## Density and minimum optical phonon frequency for a set of crystals of three elements

I run PBEsol calculations in GPAW for 16 crystals of three elements, and the table shows the resulting density and minimum optical phonon frequency.

```json
[
  {"crystal": "Ge4Se3S", "structure": "P4/mmm", "density (g/cm³)": 5.6, "min. optical phonon at Γ (cm⁻¹)": -100},
  {"crystal": "Zr4As4C", "structure": "I4/mmm", "density (g/cm³)": 4.9, "min. optical phonon at Γ (cm⁻¹)": -58},
  {"crystal": "InAu4Bi", "structure": "R3", "density (g/cm³)": 15.1, "min. optical phonon at Γ (cm⁻¹)": -25},
  {"crystal": "Pb4TeSe3", "structure": "Pm-3m", "density (g/cm³)": 8.4, "min. optical phonon at Γ (cm⁻¹)": 10},
  {"crystal": "HgCdSe2", "structure": "P3m1", "density (g/cm³)": 6.8, "min. optical phonon at Γ (cm⁻¹)": 26},
  {"crystal": "NaSrHg2", "structure": "Heusler", "density (g/cm³)": 7.7, "min. optical phonon at Γ (cm⁻¹)": 45},
  {"crystal": "Cs2PbCl6", "structure": "Fm-3m", "density (g/cm³)": 4.0, "min. optical phonon at Γ (cm⁻¹)": 45},
  {"crystal": "BeGeAs2", "structure": "P3m1", "density (g/cm³)": 4.9, "min. optical phonon at Γ (cm⁻¹)": 63},
  {"crystal": "Ca3SbP", "structure": "Pmm2", "density (g/cm³)": 2.7, "min. optical phonon at Γ (cm⁻¹)": 67},
  {"crystal": "MgZnSe2", "structure": "P-4m2", "density (g/cm³)": 4.2, "min. optical phonon at Γ (cm⁻¹)": 69},
  {"crystal": "TaSn2B", "structure": "P3m1", "density (g/cm³)": 8.8, "min. optical phonon at Γ (cm⁻¹)": 73},
  {"crystal": "AlNiCu2", "structure": "P2/m", "density (g/cm³)": 7.5, "min. optical phonon at Γ (cm⁻¹)": 96},
  {"crystal": "NaIrS2", "structure": "P-3m1", "density (g/cm³)": 6.5, "min. optical phonon at Γ (cm⁻¹)": 117},
  {"crystal": "MgAuSb", "structure": "half-Heusler", "density (g/cm³)": 8.5, "min. optical phonon at Γ (cm⁻¹)": 125},
  {"crystal": "ScAlO3", "structure": "R3c", "density (g/cm³)": 4.1, "min. optical phonon at Γ (cm⁻¹)": 238},
  {"crystal": "Ti3VC4", "structure": "I4/mmm", "density (g/cm³)": 5.2, "min. optical phonon at Γ (cm⁻¹)": 272}
]
```

Between the minimum optical phonon frequency and the density, this table shows no clear relation. Of all the crystals here, InAu4Bi comes out with the highest density (15.1 g/cm³), while Ca3SbP has the lowest (2.7 g/cm³).

A negative phonon frequency in this table stands for an imaginary frequency. It indicates that the structure does not remain stable in this form.